Crystals of space group I4mm, calculated transverse speed of sound and longitudinal speed of sound

Using the unnamed code with PBE, we computed the transverse speed of sound and longitudinal speed of sound of 11 crystals of space group I4mm. The table gives the values. These calculations said nothing about whether each crystal can be made. Some are known only on paper.

```
crystal	transverse speed of sound (km/s)	longitudinal speed of sound (km/s)
Ga4BiSb3	1.174	2.4
Ga4Bi3Sb	1.210	2.5
HfPtBi	1.466	3.0
HfPdBi	1.426	3.1
ZrTiPb2O6	1.761	3.2
BaCa3Cl4F4	2.083	4.2
YTaGa6	2.590	4.4
LaAl3Pt	2.563	4.7
LaAl3Pd	2.820	5.2
NbAlPb2O6	3.205	5.8
ZrHfCrN3	3.939	6.8
```

The transverse speed of sound ranged from 1.174 km/s for Ga4BiSb3 to 3.939 km/s for ZrHfCrN3. On the whole, the longitudinal speed of sound tended to be higher where the transverse speed of sound was higher. An exception to this was found in HfPtBi compared with HfPdBi: 1.466 km/s against 1.426 km/s for the transverse speed of sound, which is higher for HfPtBi, but 3.0 km/s against 3.1 km/s for the longitudinal speed of sound, which is lower for HfPtBi.